This entry records the band gap, volume per atom and formation energy of 7 crystals that contain tin. The values came from MS-B86bl calculations run in VASP 6.6.1.

\begin{tabular}{lrrrr}
\hline
crystal & structure & band gap (eV) & volume per atom (Å³) & formation energy (eV/atom) \\
\hline
TiSnO4 & I4\_1md & 2.09 & 11.59 & -2.22 \\
TiSn3O8 & Immm & 2.17 & 12.01 & -1.88 \\
Ba2TiSnO6 & Fm-3m & 2.99 & 13.72 & -2.59 \\
Au8Sn & I4/mmm & 0.00 & 17.64 & -0.03 \\
Zn2Sn & antifluorite & 0.00 & 21.57 & 0.14 \\
PtSn4 & Ccce & 0.00 & 23.73 & -0.33 \\
Sn3Te2Se & I4/mmm & 0.00 & 30.44 & -0.27 \\
\hline
\end{tabular}

- The volume per atom was largest for Sn3Te2Se (30.44 Å³) and smallest for TiSnO4 (11.59 Å³).
- In most cases, a crystal with a larger band gap showed a smaller volume per atom.
- One case ran the other way: Ba2TiSnO6, with the larger band gap (2.99 eV against 2.09 eV for TiSnO4), had a volume per atom of 13.72 Å³, larger than the 11.59 Å³ of TiSnO4.
- Mean volume per atom: 12.44 Å³ for the 3 crystals that contain oxygen, 23.34 Å³ for the others.